Gathered in the table are 16 crystals of space group F-43m, together with their elastic constant C11, shear modulus, elastic constant C44 and density as calculated with UPET using PET-OMat-S.

<table>
<tr><th>crystal</th><th>C11 (GPa)</th><th>shear modulus (GPa)</th><th>C44 (GPa)</th><th>density (g/cm³)</th></tr>
<tr><td>YMgAuPb</td><td>90.08</td><td>16.8</td><td>16.20</td><td>9.1</td></tr>
<tr><td>MgSc4MnSe8</td><td>75.20</td><td>20.4</td><td>27.00</td><td>4.2</td></tr>
<tr><td>Sc4MnZnSe8</td><td>82.92</td><td>22.8</td><td>27.64</td><td>4.5</td></tr>
<tr><td>LiLu4GaS8</td><td>84.59</td><td>25.3</td><td>27.90</td><td>5.3</td></tr>
<tr><td>ErYCdAg</td><td>84.64</td><td>26.1</td><td>33.15</td><td>7.9</td></tr>
<tr><td>LiTlCuAu</td><td>72.37</td><td>17.2</td><td>35.05</td><td>11.6</td></tr>
<tr><td>AlNi4CuSe8</td><td>107.92</td><td>28.6</td><td>35.34</td><td>6.0</td></tr>
<tr><td>ZnCo4NiS8</td><td>158.36</td><td>37.2</td><td>36.79</td><td>4.8</td></tr>
<tr><td>MnAl4HgSe8</td><td>81.64</td><td>26.6</td><td>41.61</td><td>5.1</td></tr>
<tr><td>ZrGaIr4</td><td>260.94</td><td>38.7</td><td>44.92</td><td>15.4</td></tr>
<tr><td>YNbFe4</td><td>173.61</td><td>49.0</td><td>53.73</td><td>7.7</td></tr>
<tr><td>ScPd5</td><td>196.31</td><td>51.0</td><td>58.31</td><td>9.5</td></tr>
<tr><td>TiCu4W</td><td>249.15</td><td>61.9</td><td>59.13</td><td>10.1</td></tr>
<tr><td>LiMgPdSn</td><td>89.33</td><td>32.5</td><td>61.26</td><td>6.2</td></tr>
<tr><td>ZrHgIr4</td><td>284.39</td><td>64.9</td><td>81.32</td><td>17.1</td></tr>
<tr><td>TiAlWMo</td><td>213.64</td><td>49.6</td><td>94.94</td><td>9.4</td></tr>
</table>

- Taken together, the entries show the elastic constant C44 growing with the shear modulus in most cases, so that a higher shear modulus mostly goes with a higher elastic constant C44.
- A counterexample is provided by YNbFe4, whose shear modulus is higher than that of LiMgPdSn (49.0 GPa against 32.5 GPa) while its elastic constant C44 is lower (53.73 GPa against 61.26 GPa).
- The shear modulus spans the range from 16.8 GPa for YMgAuPb to 64.9 GPa for ZrHgIr4.